**Computed defect formation energy and maximum shift of a host atom of selected point defects in crystals that contain hydrogen**

The defect formation energy and maximum shift of a host atom of 9 point defects in crystals that contain hydrogen were obtained from MACE-MPA-0+D3(BJ) calculations performed with MACE 0.3.16 and are collected in the table.

```
crystal   crystal structure                                     defect  defect formation energy (eV)  max. shift of a host atom (Å)
Si3H                      –         H vacancy, sheet, cell of 31 atoms                          0.90                          0.147
CdGeH2O4                 Pm  H vacancy (site 2 of 2), cell of 31 atoms                          2.03                          0.243
MgH2                   Pbcn          Li interstitial, cell of 25 atoms                          0.08                          0.258
BaP2H4O4               Ccce                O vacancy, cell of 43 atoms                          4.60                          0.331
Mg3H4O5               P-3m1  H vacancy (site 2 of 2), cell of 47 atoms                          2.26                          0.431
CdH2O2                P-3m1                H vacancy, cell of 29 atoms                          2.29                          0.553
KPH2SO3                  Cm  O vacancy (next to 1 H), cell of 31 atoms                          3.85                          0.954
Mg4H2O5               P-3m1  O vacancy (site 2 of 3), cell of 43 atoms                          4.36                          1.014
ZnCdH4O4               P2/m  O vacancy (3-fold site), cell of 29 atoms                          3.63                          1.044
```

Of all entries, the O vacancy in ZnCdH4O4 has the largest maximum shift of a host atom and the H vacancy in Si3H the smallest, with 1.044 Å and 0.147 Å respectively. A higher defect formation energy is, in most cases, accompanied by a larger maximum shift of a host atom. Not every pair fits. For the O vacancy in BaP2H4O4 the defect formation energy is 4.60 eV and the maximum shift of a host atom is 0.331 Å. For the O vacancy in ZnCdH4O4 they are 3.63 eV and 1.044 Å. The maximum shift of a host atom of the O vacancy in BaP2H4O4 is smaller, although its defect formation energy is higher. Only neutral defects are treated here, and the pure elements serve as the reservoir for exchanged atoms in the energies.